The band gaps in this table rest on calculations with vdW-DF-cx in VASP and cover 13 crystals that contain yttrium. A separate method, r2SCAN, supplies the relaxed crystal structures used here. The mean atomic mass listed here derives from the formula and needs no calculation.

| crystal | band gap (eV) | mean atomic mass (u) |
|---|---|---|
| YMgAg (P6_3/mmc) | 0.0 | 73.7 |
| YAgSn (P6_3mc) | 0.0 | 105.2 |
| YScIn2N4 (Cm) | 1.1 | 52.4 |
| Y2CdS4 (spinel) | 1.1 | 59.8 |
| Y4AsPSe3 (P-6m2) | 0.0 | 77.6 |
| YGa3 (Cu3Au type) | 0.0 | 74.5 |
| YAlN2 (C2/m) | 0.5 | 36.0 |
| YVO4 (I4_1/amd) | 2.9 | 34.0 |
| Y2MgAg2Sn (P3m1) | 0.0 | 89.4 |
| YVSe4 (I4_1/amd) | 0.3 | 76.0 |
| LaYAl2O6 (Imm2) | 4.1 | 37.8 |
| YVS4 (I4_1/amd) | 0.6 | 44.7 |
| LaYAl2O6 (R32) | 4.5 | 37.8 |

- A larger band gap generally goes along with a lower mean atomic mass in this table, although the trend is not strict.
- One exception involves YScIn2N4 and YAlN2. The band gap of YScIn2N4 (1.1 eV) exceeds that of YAlN2 (0.5 eV), while its mean atomic mass (52.4 u) is higher than that of YAlN2 (36.0 u).
- In the series YVO4 2.9 eV, YVS4 0.6 eV, YVSe4 0.3 eV, one element moves down its group of the periodic table, and the band gap falls at each step.
- The 3 crystals that contain oxygen have a mean band gap of 3.8 eV, the others a mean of 0.4 eV.